This table holds calculated density, lattice parameter a and minimum direct gap for 9 crystals of space group I-42d. The calculations used N12 and were run in VASP. The mean atomic mass is not a calculated result. It follows from the formula.

| crystal | density (g/cm³) | a (Å) | mean atomic mass (u) | minimum direct gap (eV) |
|---|---|---|---|---|
| MgHgTe2 | 5.836 | 6.4717 | 120 | 0.8 |
| MgGeSb2 | 4.573 | 6.3922 | 85 | 0.3 |
| Cd2SeS | 5.252 | 5.9691 | 84 | 0.9 |
| MgGeAs2 | 4.230 | 5.9225 | 62 | 0.8 |
| Mg2SeS | 2.800 | 5.7488 | 40 | 3.1 |
| AgGaS2 | 4.772 | 5.6835 | 60 | 1.5 |
| ZnGeAs2 | 5.348 | 5.6582 | 72 | 0.2 |
| AlInP2 | 3.826 | 5.6209 | 51 | 1.9 |
| Zn2SeS | 4.828 | 5.5009 | 60 | 2.0 |

A larger lattice parameter a tends to go with a higher mean atomic mass. This is a tendency, not a strict rule. The tendency does not hold for Mg2SeS and Zn2SeS. Here Mg2SeS has the larger lattice parameter a, 5.7488 Å against 5.5009 Å, but a lower mean atomic mass, 40 u against 60 u. The mean lattice parameter a is 6.1338 Å for crystals that contain magnesium, of which there are 4. For the rest it is 5.6865 Å. MgHgTe2 has the largest lattice parameter a in the table, at 6.4717 Å. Zn2SeS has the smallest, at 5.5009 Å.